The table below gives the density, band gap and mean nearest-neighbour distance of 10 crystals of space group I-42m, all calculated with LDA in GPAW.

```
crystal      density (g/cm³)  band gap (eV)  mean nearest-neighbour distance (Å)
TiSn3O8                  6.9            2.2                               1.9471
Mg2GaAuS4                4.4            1.5                               2.3381
AlAgHg2Se4               6.9            0.0                               2.4750
Na4Mg3ZnAs4              3.5            0.9                               2.7101
AlIn3P4                  4.4            1.2                               2.4187
Cu3AsSe4                 5.9            0.0                               2.3508
Zr3TiO8                  5.9            3.4                               1.9623
AlGaCu2S4                4.1            0.9                               2.2509
LaLuAl2O6                7.6            3.8                               1.9737
KLaZr2O6                 5.7            3.8                               2.1663
```

- The band gap and the mean nearest-neighbour distance broadly move in opposite directions: where the former is larger, the latter is usually smaller.
- Compared with TiSn3O8, KLaZr2O6 has the larger band gap (3.8 eV against 2.2 eV) and yet the larger mean nearest-neighbour distance (2.1663 Å against 1.9471 Å).
- Another exception concerns Na4Mg3ZnAs4 and Cu3AsSe4. Of the two, Na4Mg3ZnAs4 has the larger band gap, 0.9 eV as opposed to 0.0 eV, whereas its mean nearest-neighbour distance is larger: 2.7101 Å for Na4Mg3ZnAs4 and 2.3508 Å for Cu3AsSe4.
- In this table the largest mean nearest-neighbour distance belongs to Na4Mg3ZnAs4 (2.7101 Å) and the smallest to TiSn3O8 (1.9471 Å).

Band gaps from LDA tend to fall below the measured ones.